The table collects calculated outward shift of the neighbours, maximum shift of a host atom and defect formation energy for 6 point defects in crystals that contain tantalum. The method was PET-OMAD-S, and the program UPET 0.3.1.

| crystal | crystal structure | defect | mean outward shift of neighbours (Å) | max. shift of a host atom (Å) | defect formation energy (eV) |
|---|---|---|---|---|---|
| TaNb2N3 | P-6m2 | Nb-on-Ta antisite, cell of 24 atoms | 0.0 | 0.015 | 0.0 |
| Ta2C | CdI2 type | C vacancy, cell of 26 atoms | 0.0 | 0.047 | 0.6 |
| TaNb2WC2 | P3m1 | C vacancy (next to 3 Nb and 3 W), cell of 23 atoms | 0.0 | 0.052 | 2.1 |
| TaSnS2 | P6_3/mmc | S vacancy, cell of 31 atoms | 0.0 | 0.065 | 3.6 |
| TaNbAl12Mo2 | Pmmm | Al vacancy (site 1 of 6), cell of 31 atoms | 0.0 | 0.072 | 1.0 |
| ZrTaSi2 | R-3m | Zr vacancy, cell of 27 atoms | -0.4 | 0.549 | 2.5 |

Crystals with a higher defect formation energy mostly have a larger maximum shift of a host atom as well. An exception is the C vacancy in TaNb2WC2: its defect formation energy is higher than that of the Al vacancy in TaNbAl12Mo2 (2.1 eV against 1.0 eV), yet its maximum shift of a host atom is smaller (0.052 Å against 0.072 Å). Of all the crystals listed, the S vacancy in TaSnS2 has the highest defect formation energy (3.6 eV) and the Nb-on-Ta antisite in TaNb2N3 the lowest (0.0 eV).

The defects are neutral, and their energies refer to atoms exchanged with the pure elements.